For 9 crystals of space group P3m1, the volume per atom and band gap were calculated with r2SCAN+D3(BJ)-ATM using the unnamed plane-wave code, and the results are collected in the table. Unlike the other columns, the mean atomic mass did not come from the calculations. It followed directly from the formula.

| crystal | volume per atom (Å³) | mean atomic mass (u) | band gap (eV) |
|---|---|---|---|
| RuWN2 | 10.02 | 78.2 | 0.000 |
| Sc3B5N8 | 10.13 | 18.8 | 0.000 |
| Al3B5N8 | 10.20 | 15.4 | 0.000 |
| Ti3ReSe3S5 | 20.11 | 60.6 | 0.000 |
| TiNb2SnS8 | 20.44 | 50.7 | 0.000 |
| MgZn2SeS2 | 21.39 | 49.7 | 2.424 |
| Al4Se3S | 24.28 | 47.1 | 1.545 |
| MgCd2SeS2 | 25.31 | 65.4 | 1.686 |
| MgHg2SeS2 | 25.72 | 94.8 | 0.317 |

Of the crystals in the table, MgHg2SeS2 had the largest volume per atom, at 25.72 Å³, and RuWN2 the smallest volume per atom, at 10.02 Å³. Crystals with a larger band gap mostly had a larger volume per atom as well. MgZn2SeS2 did not follow this tendency. Its band gap was larger than that of MgHg2SeS2 (2.424 eV against 0.317 eV), yet its volume per atom was smaller, at 21.39 Å³ against 25.72 Å³. A mean volume per atom of 22.88 Å³ was found for the 6 crystals that contain sulfur, and one of 10.12 Å³ for all others. The volume per atom increased step by step along MgZn2SeS2 21.39 Å³, MgCd2SeS2 25.31 Å³, MgHg2SeS2 25.72 Å³, where only one element changed, going down its group.